**Crystals of space group P2/m: density, effective hole mass and minimum direct gap**

For 15 crystals of space group P2/m, the density, effective hole mass and minimum direct gap were calculated with PBE. The calculations were run in VASP 6.6.1, and the results are collected in the table.

| crystal | density (g/cm³) | hole mass (mₑ) | minimum direct gap (eV) |
|---|---|---|---|
| Mg7ZnO8 | 3.9 | 2.5 | 3.6 |
| SiSn3O8 | 6.2 | 1.7 | 1.1 |
| HfSi3O8 | 5.9 | 1.7 | 1.8 |
| HfSn3O8 | 7.2 | 1.6 | 1.3 |
| SiGeSn2O8 | 6.0 | 1.5 | 1.2 |
| Si3GeO8 | 4.7 | 1.3 | 3.5 |
| AlInCu2O4 | 5.7 | 1.2 | 1.0 |
| Sc4Se3O3 | 4.0 | 1.0 | 0.4 |
| LuScO3 | 7.4 | 0.8 | 4.0 |
| InAg7O4 | 6.7 | 0.8 | 1.1 |
| YSc2InN4 | 5.7 | 0.4 | 0.8 |
| LaSc2AlN4 | 5.0 | 0.4 | 0.4 |
| Li6LaYAs4 | 4.3 | 0.3 | 0.8 |
| Sc5Al3N8 | 4.1 | 0.3 | 0.5 |
| ZnCdPb6Se8 | 7.6 | 0.2 | 0.5 |

- A tendency can be seen for the effective hole mass to be larger in crystals whose minimum direct gap is larger.
- This does not hold for every pair. LuScO3 has a larger minimum direct gap than SiSn3O8 (4.0 eV against 1.1 eV), but a smaller effective hole mass (0.8 mₑ against 1.7 mₑ).
- The mean effective hole mass is 1.4 mₑ for the 10 crystals that contain oxygen and 0.3 mₑ for all others.
- For Mg7ZnO8, an effective hole mass of 2.5 mₑ is calculated, which is the largest in the table. The smallest effective hole mass is that of ZnCdPb6Se8, 0.2 mₑ.